We ran PBE calculations in VASP for 11 crystals of space group Imm2. The table shows the resulting mean nearest-neighbour distance and density of states near the Fermi level.

\begin{tabular}{lrr}
\hline
crystal & mean nearest-neighbour distance (Å) & DOS within 0.2 eV of the Fermi level (states/eV per atom) \\
\hline
Zr2TaNb2N5 & 2.22 & 0.40 \\
Al3AsN2 & 2.01 & 0.15 \\
Fe3CoB4 & 1.96 & 0.56 \\
Sr2RhS2O2 & 2.29 & 0.45 \\
TaSi4C5 & 1.91 & 0.19 \\
Sr2TaS2O2 & 2.35 & 0.40 \\
Ge9Pb & 2.52 & 0.08 \\
Ti3VCN & 2.03 & 0.53 \\
CoPdRuSi6 & 2.35 & 0.23 \\
Zr2HfTiN4 & 2.23 & 0.29 \\
CoNi2Cu4 & 2.48 & 1.05 \\
\hline
\end{tabular}

The density of states near the Fermi level and the mean nearest-neighbour distance show no clear relation in this table.